### Values of longitudinal speed of sound and volume per atom for crystals that contain molybdenum

We calculated the longitudinal speed of sound and volume per atom of 12 crystals that contain molybdenum with PET-OMAD-S, using UPET 0.3.1, and collected the results in this table.

```
crystal          longitudinal speed of sound (km/s)  volume per atom (Å³)
TiMo2N3 (P2/m)                                 7.01                 9.693
WMo5N6 (C2/m)                                  7.65                 9.811
WMo2C3 (P-6m2)                                 7.57                10.218
Cr3Mo (Fm-3m)                                  6.61                12.239
CaMoO4 (I4_1/a)                                5.43                12.757
WMoO6 (P2_1/m)                                 6.69                13.942
PtRhMo6 (Pm-3)                                 5.67                15.075
PtIrMo6 (Pm-3)                                 5.52                15.137
TiVMo (Imma)                                   5.71                15.455
MoAsP (Cmc2_1)                                 6.37                15.458
TaMo3 (Fm-3m)                                  5.36                15.803
TaNbMo2 (Cmm2)                                 4.95                16.389
```

The highest longitudinal speed of sound in the table belongs to WMo5N6, at 7.65 km/s, and the lowest longitudinal speed of sound belongs to TaNbMo2, at 4.95 km/s. On the whole, a higher longitudinal speed of sound goes along with a smaller volume per atom in this table. Compare MoAsP with CaMoO4. Although the longitudinal speed of sound of MoAsP is higher (6.37 km/s against 5.43 km/s), its volume per atom is larger, at 15.458 Å³ against 12.757 Å³. CaMoO4 and TaMo3 nearly match in longitudinal speed of sound (5.43 km/s and 5.36 km/s), while their values of volume per atom, 12.757 Å³ and 15.803 Å³, are clearly apart. The mean longitudinal speed of sound is 7.30 km/s across the 3 crystals that contain tungsten, compared with 5.85 km/s across the others.